Ionisation energy, band gap and electron affinity of films that contain tellurium

The table lists 8 films that contain tellurium. For each crystal it gives the ionisation energy, band gap and electron affinity. All values were calculated with r2SCAN+D3(BJ) in VASP. Before these calculations, the structures had been relaxed with PBE.

| crystal | crystal structure | film | ionisation energy (eV) | band gap (eV) | electron affinity (eV) |
|---|---|---|---|---|---|
| MgTe(10-10) | wurtzite | 16.0 Å | 6.106 | 2.98 | 3.1 |
| Bi2Sb2Te3Se3(010) | Cm | 8.4 Å | 5.412 | 1.32 | 4.1 |
| TeO2(001) | P2_12_12_1 | 17.6 Å | 7.228 | 3.33 | 3.9 |
| AgInTe2(100) | P-42_1m | 3.7 Å | 5.221 | 0.76 | 4.5 |
| Al2TeC(11-20) | R3m | 11.0 Å | 4.733 | 0.88 | 3.9 |
| Li2Te(111) | antifluorite | 11.3 Å | 4.808 | 3.30 | 1.5 |
| BiSb3Te5Se(010) | Cm | 8.5 Å | 5.138 | 1.03 | 4.1 |
| Ag2Te(001) | P2_1/c | 7.7 Å | 4.634 | 0.73 | 3.9 |

Crystals with a larger band gap mostly have a higher ionisation energy as well. This is a tendency, not a strict rule. Li2Te(111) and Bi2Sb2Te3Se3(010) go against this tendency. Li2Te(111) has the larger band gap, 3.30 eV against 1.32 eV. Yet its ionisation energy is lower, 4.808 eV against 5.412 eV. Compare TeO2(001) with Li2Te(111). Their band gaps are close, 3.33 eV and 3.30 eV. Their ionisation energies are not, 7.228 eV and 4.808 eV.